The table below lists the minimum direct gap, electron affinity, mean nearest-neighbour distance and ionisation energy of 11 films that contain potassium, all calculated with PBEsol in GPAW 26.7.0.

```
crystal,crystal structure,film,minimum direct gap (eV),electron affinity (eV),mean nearest-neighbour distance (Å),ionisation energy (eV)
KCl(001),rock salt,18.7 Å,5.053,1.2,3.103,6.3
RbKCl2(110),–,"9 Å, Rb at the surface",4.407,1.2,3.090,5.6
KI(001),rock salt,10.5 Å,4.009,1.7,3.474,5.7
KTlCl2(001),–,"12 Å, Tl at the surface",2.985,2.3,3.042,5.3
KC(100),Immm,4.7 Å,2.878,0.8,2.074,3.6
K2Be2AsP(11-20),P-6m2,3.8 Å,1.624,1.9,2.387,3.5
RbK2In3Te6(101),–,"8 Å, K at the surface",1.473,3.4,2.936,4.8
KAuCl2(001),–,"12 Å, Au at the surface",1.418,6.0,2.672,6.7
K4ZnAsP(11-20),R3m,11.3 Å,0.613,2.2,2.776,2.8
KAg2SbTe4(100),I-42m,11.0 Å,0.574,4.3,2.808,4.7
K2PtC2(11-20),P-3m1,7.6 Å,0.357,2.4,2.024,2.8
```

Among the crystals, 4 contain chlorine. Their ionisation energy averages 6.0 eV, and that of the other crystals averages 4.0 eV. In most rows, the mean nearest-neighbour distance is larger when the ionisation energy is higher. This is a tendency rather than a strict rule. An exception appears with KAuCl2(001) and KTlCl2(001). Although KAuCl2(001) has the higher ionisation energy (6.7 eV against 5.3 eV), its mean nearest-neighbour distance of 2.672 Å is smaller than the 3.042 Å of KTlCl2(001).